### Maximum gap near the Fermi level, maximum atomic spin moment and substitution energy computed for a set of point defects in crystals that contain magnesium

This table records the maximum gap near the Fermi level, maximum atomic spin moment and substitution energy obtained for 12 point defects in crystals that contain magnesium. All values were calculated with PBE in GPAW.

```
crystal	crystal structure	defect	max. gap near the Fermi level (eV)	max. spin moment of an atom (μB)	substitution energy (eV)
MgZnO2	P-4m2	Au-doped, +2% biaxial strain in the (001) plane, cell of 32 atoms	0.925	0.32	6.882
MgTe2	Pa-3	I-doped, cell of 24 atoms	0.456	0.28	0.123
MgAl2O4	spinel	Na-doped, cell of 28 atoms	4.581	0.12	4.733
MgTe	Cmc2_1	As-doped, +1.5% biaxial strain in the (10-10) plane, cell of 32 atoms	1.903	0.20	2.056
CaMgF4	P4/mmm	Na-doped, cell of 24 atoms	6.171	0.06	6.520
BaMgSe2	R-3m	P-doped, cell of 28 atoms	1.189	0.23	2.630
MgZnSn2O6	R3	In-doped, cell of 40 atoms	1.788	0.05	2.223
MgF2	rutile	Au-doped, +1.5% biaxial strain in the (001) plane, cell of 24 atoms	2.380	0.65	9.100
MgZnSeS	Pmm2	As-doped, cell of 32 atoms	1.095	0.24	2.396
Mg4ZnO5	R-3m	Cu-doped, cell of 40 atoms	1.800	0.61	2.154
MgTiB2O6	R-3	Ag-doped, cell of 40 atoms	1.808	0.45	6.412
MgSn2PbO6	R3	N-doped, cell of 30 atoms	1.153	0.14	4.287
```

Of all entries, the maximum atomic spin moment of Au-doped MgF2 was largest (0.65 μB), and that of In-doped MgZnSn2O6 was smallest (0.05 μB). In these results, maximum gap near the Fermi level and maximum atomic spin moment did not appear to be related in any clear way.

Only neutral defects were considered, with energies for atoms exchanged with the pure elements.